For 8 crystals that contain nickel I ran PBE calculations in VASP. The table shows the resulting net spin moment per atom, volume per atom, density of states near the Fermi level and degree of spin polarisation near the Fermi level.

| crystal | structure | net moment per atom (μB) | volume per atom (Å³) | DOS within 0.2 eV of the Fermi level (states/eV per atom) | degree of spin polarisation (%) |
|---|---|---|---|---|---|
| Mn4CoNi5 | P4/mmm | 2.006 | 12.177 | 0.91 | 67.1 |
| Fe4CoNi4Pt | Pm | 1.526 | 11.836 | 0.78 | 54.6 |
| FeNiPt2 | Pmmm | 1.064 | 13.691 | 1.06 | 45.7 |
| CoNiCuPt | Pmmm | 0.721 | 12.543 | 1.27 | 69.5 |
| Ni2Pt | C2/m | 0.578 | 12.669 | 1.58 | 71.9 |
| AlCoNi | half-Heusler | 0.373 | 13.771 | 1.56 | 65.9 |
| NiAu2Pd2Pt3 | Fmm2 | 0.204 | 15.662 | 1.33 | 41.5 |
| LiNi2AgO4 | P2/m | 0.182 | 9.985 | 0.37 | 23.2 |

In general, the volume per atom and the density of states near the Fermi level go up together here. Where the volume per atom is larger, the density of states near the Fermi level tends to be higher too. It doesn't hold for every pair. For NiAu2Pd2Pt3 I get a volume per atom of 15.662 Å³ and a density of states near the Fermi level of 1.33 states/eV per atom, for Ni2Pt a volume per atom of 12.669 Å³ and a density of states near the Fermi level of 1.58 states/eV per atom, so NiAu2Pd2Pt3 has the larger volume per atom but its density of states near the Fermi level is lower.